For 11 films that contain mercury, the table lists mean nearest-neighbour distance and surface energy as calculated at the PET-MAD-S 1.6+D3(BJ) level in UPET.

```
crystal             crystal structure    film  mean nearest-neighbour distance (Å)  surface energy (J/m²)
KHgSe(001)                       C2/m  21.7 Å                                 2.92                    0.3
Cd4HgTe4Se(010)                  Imm2  11.4 Å                                 2.74                    0.4
Cd2HgTe2S(010)                   Imm2   8.9 Å                                 2.65                    0.3
Hg2TeSe(11-20)                    R3m   4.6 Å                                 2.65                    0.3
Zn2BeHg2Te5(11-20)                R3m   8.8 Å                                 2.60                    0.3
MgHg2Te2S(100)                   Imm2   4.5 Å                                 2.59                    0.4
CdHgTeS(11-20)                    R3m   4.4 Å                                 2.55                    0.3
Cd3Hg2SeS4(100)                 I-4m2   6.3 Å                                 2.51                    0.5
Cd5HgS6(010)                       Cm  18.9 Å                                 2.50                    0.6
CdHgS2(100)                    Pmn2_1   8.5 Å                                 2.48                    0.4
MgZn3Hg2O6(100)                    C2  10.1 Å                                 1.95                    0.9
```

On the whole, the surface energy falls as the mean nearest-neighbour distance rises, though not for every pair. Cd4HgTe4Se(010) goes against this. Its mean nearest-neighbour distance is larger than that of CdHgTeS(11-20) (2.74 Å against 2.55 Å), yet its surface energy is higher (0.4 J/m² against 0.3 J/m²).

Another case I noted: the mean nearest-neighbour distance of Cd3Hg2SeS4(100) is larger than that of CdHgS2(100) (2.51 Å and 2.48 Å), while its surface energy, at 0.5 J/m², is higher than the 0.4 J/m² I obtained for CdHgS2(100). KHgSe(001) has the largest mean nearest-neighbour distance in the table, at 2.92 Å, and MgZn3Hg2O6(100) the smallest, at 1.95 Å.